The table lists 12 films that contain phosphorus with their minimum direct gap, electron affinity and ionisation energy. All values were calculated with PBEsol in SIESTA 5.4.2. Before these calculations, each crystal structure had been relaxed with r2SCAN.

| crystal | crystal structure | film | minimum direct gap (eV) | electron affinity (eV) | ionisation energy (eV) |
|---|---|---|---|---|---|
| NaSnP(11-20) | P6_3mc | 3.9 Å | 0.892 | 2.8 | 3.589 |
| Al2In2P3N(11-20) | P3m1 | 3.8 Å | 2.127 | 3.4 | 5.468 |
| CaCuP(11-20) | P6_3/mmc | 6.0 Å | 0.535 | 3.4 | 3.921 |
| In3AsP2(11-20) | P3m1 | 4.2 Å | 2.033 | 3.4 | 5.240 |
| In3AsPN(11-20) | P3m1 | 4.0 Å | 1.665 | 3.7 | 5.284 |
| Al2SbP(11-20) | P3m1 | 10.2 Å | 1.241 | 3.8 | 4.823 |
| AlGa3InP5(11-20) | R3m | 7.8 Å | 1.580 | 4.0 | 5.283 |
| AlGa2As2P(010) | Cm | 7.9 Å | 1.382 | 4.1 | 5.198 |
| Ga2PN(11-20) | P3m1 | 7.0 Å | 1.131 | 4.1 | 5.218 |
| AlGaIn2P4(010) | Cm | 10.0 Å | 1.395 | 4.2 | 5.285 |
| BP(10-10) | wurtzite | 16.5 Å | 1.314 | 4.5 | 4.902 |
| B2PN(11-20) | R3m | 7.2 Å | 0.800 | 4.9 | 5.050 |

The minimum direct gap ranges from 0.535 eV for CaCuP(11-20) to 2.127 eV for Al2In2P3N(11-20). On the whole, a crystal with a higher ionisation energy also has a larger minimum direct gap. This is a tendency, not a law. Compare AlGaIn2P4(010) and In3AsP2(11-20). AlGaIn2P4(010) has the higher ionisation energy, 5.285 eV against 5.240 eV. But its minimum direct gap, 1.395 eV, is smaller than the 2.033 eV of In3AsP2(11-20). Compare In3AsP2(11-20) and Ga2PN(11-20). The ionisation energy is nearly equal, 5.240 eV against 5.218 eV, but the minimum direct gap is not: 2.033 eV for In3AsP2(11-20), 1.131 eV for Ga2PN(11-20).